For 17 crystals that contain phosphorus, the table gives the densities of states near the Fermi level as calculated with LDA in VASP. The calculations use structures previously relaxed with PBE+D3(BJ). The mean atomic mass is not computed but derived from the chemical formula.

```
crystal  structure  DOS within 0.2 eV of the Fermi level (states/eV per atom)  mean atomic mass (u)
WPI          P-6m2                                                      0.568                113.90
WMoP2I2      P-6m2                                                      0.684                 99.26
WPBr         P-6m2                                                      0.819                 98.24
ZrMoPI        Pmm2                                                      0.547                 86.26
As4P3I3         Cm                                                      0.347                 77.33
ZrMoPBr       Pmm2                                                      0.498                 74.51
ZrMoPCl       Pmm2                                                      0.462                 63.40
IrP4          Immm                                                      0.275                 63.22
MgCuPI         R3m                                                      0.746                 61.43
VPSe2S2       P3m1                                                      0.614                 50.66
RhP4          Immm                                                      0.326                 45.36
InPN2         P3m1                                                      0.224                 43.45
MgCuPCl        R3m                                                      0.269                 38.57
CoP4          Immm                                                      0.488                 36.57
AlBP2        P-3m1                                                      0.299                 24.93
AlP3N4        Pmm2                                                      0.280                 21.99
AlP3N4        Imm2                                                      0.233                 21.99
```

Among these crystals, WPBr has the highest density of states near the Fermi level, at 0.819 states/eV per atom, and InPN2 the lowest density of states near the Fermi level, at 0.224 states/eV per atom. The crystals with a higher density of states near the Fermi level mostly also have a higher mean atomic mass.

One exception is CoP4, whose density of states near the Fermi level (0.488 states/eV per atom) is higher than that of IrP4 (0.275 states/eV per atom) while its mean atomic mass (36.57 u) is lower than that of IrP4 (63.22 u). With almost equal density of states near the Fermi level (0.275 states/eV per atom vs. 0.280 states/eV per atom), IrP4 and AlP3N4 (Pmm2) still differ clearly in mean atomic mass (63.22 u vs. 21.99 u).